Table of minimum direct gaps for crystals of space group I-42m that contain selenium

The following table gives the minimum direct gaps of 17 crystals of space group I-42m that contain selenium. The values are results of HSE06 calculations carried out in VASP. The structures used here come from an earlier relaxation carried out with r2SCAN. Only the mean atomic mass is not a computed value. It is given by the formula of each crystal.

\begin{tabular}{lrr}
\hline
crystal & mean atomic mass (u) & minimum direct gap (eV) \\
\hline
Zn2GaAgSe4 & 78 & 1.840 \\
TlCd2AgSe4 & 107 & 0.681 \\
Cu2ZnSnSe4 & 78 & 0.631 \\
Cu2HgSnSe4 & 95 & 0.315 \\
CdCu2SnSe4 & 84 & 0.625 \\
Ag2HgGeSe4 & 101 & 0.514 \\
CdCu2SiSe4 & 73 & 1.533 \\
GaCd2AgSe4 & 90 & 1.433 \\
Mg2GaCuSe4 & 62 & 2.223 \\
InCd2AgSe4 & 95 & 1.194 \\
MgAg2GeSe4 & 79 & 1.176 \\
Li2MgGeSe4 & 53 & 2.748 \\
MgAu2GeSe4 & 101 & 0.163 \\
Cu2HgSiSe4 & 84 & 0.935 \\
NbCu3Se4 & 75 & 1.194 \\
MgGa2Se4 & 69 & 2.199 \\
TiZnCu2Se4 & 70 & 1.603 \\
\hline
\end{tabular}

The minimum direct gap ranges from 0.163 eV for MgAu2GeSe4 to 2.748 eV for Li2MgGeSe4. On the whole, the minimum direct gap is smaller where the mean atomic mass is higher.

The tendency fails for GaCd2AgSe4 relative to Cu2ZnSnSe4: the mean atomic mass is higher for GaCd2AgSe4 (90 u, as against 78 u), whereas the minimum direct gap is larger (1.433 eV, as against 0.631 eV). The 4 crystals that contain gallium have a mean minimum direct gap of 1.924 eV, the remainder one of 1.024 eV.